# Calculated electron affinity and ionisation energy for films with (010) faces that contain sulfur

Each of the 12 films with (010) faces that contain sulfur in this table has its electron affinity and ionisation energy given, calculated with LDA in CP2K. All structures were first relaxed with PBE. The calculations here then started from them.

```
crystal           crystal structure    film  electron affinity (eV)  ionisation energy (eV)
ZnCd3Se2S2(010)                  Cm  10.4 Å                     4.6                    5.89
Cd3TeSeS(010)                    Cm   4.4 Å                     3.9                    5.91
Na2S(010)                      Pnma   4.3 Å                     1.9                    3.45
Ge5Te4S(010)                     Cm   4.2 Å                     4.2                    4.97
Ge5Te3SeS(010)                   Cm   8.2 Å                     4.2                    5.08
BiSbTe2S(010)                  C2/m   6.3 Å                     4.8                    4.88
GaCuSeS(010)                     Cc  11.7 Å                     4.5                    5.34
CuAsS(010)                     Pnma   5.7 Å                     4.2                    5.05
In2Te2S(010)                     Cm   6.4 Å                     4.3                    5.40
Zn4TeSeS2(010)                   Cm  10.1 Å                     4.0                    5.75
Na2Bi2TeS3(010)                  Cm   6.3 Å                     4.4                    4.76
Cs2Rb2Se3S3(010)                 Cm  15.9 Å                     3.6                    4.44
```

Between the electron affinity and the ionisation energy there is no clear pattern here. The ionisation energy ranges from 3.45 eV for Na2S(010) up to 5.91 eV for Cd3TeSeS(010).